## A comparison of outward shift of the neighbours, gap between filled and empty levels, defect formation energy and maximum shift of a host atom among point defects in crystals that contain chlorine

The table below lists the outward shift of the neighbours, gap between filled and empty levels, defect formation energy and maximum shift of a host atom of 9 point defects in crystals that contain chlorine, calculated with PBEsol in VASP 6.6.1.

| crystal | crystal structure | defect | mean outward shift of neighbours (Å) | gap between filled and empty levels (eV) | defect formation energy (eV) | max. shift of a host atom (Å) |
|---|---|---|---|---|---|---|
| CsNiCl3 | P6_3/mmc | Cs vacancy, cell of 29 atoms | 0.030 | 0.000 | 4.2 | 0.1 |
| Cs2SbCl6 | I4_1/amd | Cs vacancy, cell of 35 atoms | 0.061 | 0.000 | 4.0 | 0.1 |
| AlCl3 | – | Al-on-Cl antisite, sheet, cell of 32 atoms | 0.146 | 1.650 | 3.3 | 0.4 |
| La2NCl3 | Ibam | Cl-on-N antisite, cell of 24 atoms | 0.450 | 0.110 | 2.2 | 0.6 |
| SbTeCl | – | Te-on-Cl antisite, sheet, cell of 36 atoms | -0.009 | 0.000 | 1.9 | 0.1 |
| MnH4Cl2O2 | C2/m | H vacancy, cell of 35 atoms | 0.143 | 0.391 | 1.3 | 0.4 |
| AlCuCl4 | P-42c | Cu vacancy, cell of 23 atoms | 0.063 | 0.000 | 0.5 | 0.1 |
| CsKCl2 | Cmcm | Cs-on-K antisite, cell of 32 atoms | 0.167 | 4.550 | 0.3 | 0.2 |
| Ba2TlPCl2 | P-6m2 | Cl-on-P antisite, cell of 24 atoms | 0.153 | 0.051 | -2.9 | 0.6 |

Sorting the table by outward shift of the neighbours shows the gap between filled and empty levels mostly increasing along with it. The rule does not hold for every pair. Although the Cl-on-N antisite in La2NCl3 has the larger outward shift of the neighbours (0.450 Å, compared with 0.146 Å for the Al-on-Cl antisite in AlCl3), its gap between filled and empty levels of 0.110 eV is smaller than the 1.650 eV of the Al-on-Cl antisite in AlCl3. Each defect is neutral, and its energy is for atoms exchanged with the pure elements.